Calculated distance to the site's neighbours and maximum gap near the Fermi level of point defects in crystals that contain silicon

Calculations with r2SCAN in the unnamed code were made for 13 point defects in crystals that contain silicon, and the distance to the site's neighbours and maximum gap near the Fermi level obtained from them are listed below.

| crystal | crystal structure | defect | mean distance to neighbours (Å) | max. gap near the Fermi level (eV) |
|---|---|---|---|---|
| SiGe2Sn3N8 | Pm | V-doped, cell of 42 atoms | 1.8816 | 1.001 |
| SiB3 | Imma | Se-doped, cell of 64 atoms | 2.0719 | 1.199 |
| Si2GeN4 | Imma | C-doped, cell of 28 atoms | 1.9430 | 1.012 |
| Cu2HgSiTe4 | I-42m | Au-doped, cell of 40 atoms | 2.7347 | 0.298 |
| MgZnSiO4 | Imma | B-doped, cell of 56 atoms | 1.8534 | 3.545 |
| Si3Sn | P-4m2 | Ga-doped, +1.6% biaxial strain in the (001) plane, cell of 32 atoms | 2.4672 | 0.563 |
| SiC | P6_3mc | 6.25% As | 2.2215 | 0.463 |
| Si2Ge | Cm | 6.25% Ga | 2.3925 | 0.678 |
| Si | C2/m | Bi-doped, cell of 32 atoms | 2.6858 | 0.253 |
| Zn2Si2As3P | C2 | Ge-doped, cell of 32 atoms | 2.4000 | 1.146 |
| ZnCdSi2P4 | I-4 | Sb-doped, cell of 40 atoms | 2.6847 | 0.619 |
| MgZnSi2O6 | R3 | Sb-doped, cell of 40 atoms | 2.0716 | 3.058 |
| MgCu2SiS4 | Pmn2_1 | Ga-doped, cell of 32 atoms | 2.2692 | 2.226 |

The largest distance to the site's neighbours in the table was that of Au-doped Cu2HgSiTe4, 2.7347 Å, and the smallest was that of B-doped MgZnSiO4, 1.8534 Å. As a tendency, the distance to the site's neighbours decreased across the table as the maximum gap near the Fermi level increased. This did not hold for Ga-doped MgCu2SiS4 and V-doped SiGe2Sn3N8. The maximum gap near the Fermi level of Ga-doped MgCu2SiS4 was larger (2.226 eV against 1.001 eV), while its distance to the site's neighbours was larger (2.2692 Å against 1.8816 Å). The 3 crystals that contain magnesium had a mean distance to the site's neighbours of 2.0647 Å, the others one of 2.3483 Å.